### The density and mean nearest-neighbour distance of crystals that contain bismuth

Using UPET at the PET-OMat-S level, we have calculated the density and mean nearest-neighbour distance of 10 crystals that contain bismuth, and the table below sets them side by side. Only the mean atomic mass stands apart from the calculated values, because it is determined by the formula.

| crystal | structure | density (g/cm³) | mean nearest-neighbour distance (Å) | mean atomic mass (u) |
|---|---|---|---|---|
| Ti3Bi4O12 | C2/m | 7.63 | 2.003 | 62 |
| ScAlBi2O6 | P4/mmm | 7.97 | 2.079 | 59 |
| RuBiO3 | P4mm | 9.11 | 2.087 | 72 |
| Tb2BiO2 | I4/mmm | 8.92 | 2.517 | 112 |
| CuBiTeO | P4/nmm | 8.65 | 2.517 | 104 |
| Al2Ga2Bi3As | Fmm2 | 6.02 | 2.625 | 112 |
| AgAuSn6Bi2 | P2 | 8.68 | 2.919 | 144 |
| AgBiSe2 | P4/mmm | 7.74 | 2.921 | 119 |
| AgBiAsI | P3m1 | 7.21 | 2.930 | 130 |
| Ba3Mg2Hf3Bi10 | Amm2 | 9.20 | 3.105 | 171 |

On the whole, crystals with a higher mean atomic mass also tend to have a larger mean nearest-neighbour distance, although the trend is not without exceptions. The tendency does not hold for Ti3Bi4O12 and ScAlBi2O6. With a higher mean atomic mass (62 u against 59 u), Ti3Bi4O12 still has a smaller mean nearest-neighbour distance (2.003 Å against 2.079 Å). Of the crystals in the table, Ba3Mg2Hf3Bi10 has the largest mean nearest-neighbour distance, 3.105 Å, and Ti3Bi4O12 the smallest, 2.003 Å.

Calculations of this kind do not tell us whether all of these crystals can actually be made, and some of them exist only on paper.